Table: minimum direct gaps for crystals of space group Fd-3m

The table lists minimum direct gaps for 6 crystals of space group Fd-3m, calculated with HSEsol in VASP. The crystal structures were relaxed beforehand, with PBE. A note on the mass column. No calculation is needed for it. It comes from the chemical formula alone.

| crystal | mean atomic mass (u) | minimum direct gap (eV) |
|---|---|---|
| SiO2 | 20.03 | 7.172 |
| CO2 | 14.67 | 5.781 |
| TiO2 | 26.62 | 4.715 |
| GeO2 | 34.88 | 4.564 |
| SnO2 | 50.24 | 3.091 |
| TiS2 | 37.33 | 0.186 |

The mean atomic mass and the minimum direct gap tend to move in opposite directions in this table. A crystal with a higher mean atomic mass will most often have a smaller minimum direct gap. A few may break the pattern. Not every pair follows the trend. For SiO2 the mean atomic mass is 20.03 u and the minimum direct gap is 7.172 eV. For CO2 they are 14.67 u and 5.781 eV. So SiO2 has the higher mean atomic mass, but its minimum direct gap is larger. Start with the extremes. SiO2 has the largest minimum direct gap in the table, at 7.172 eV. TiS2 has the smallest, at 0.186 eV.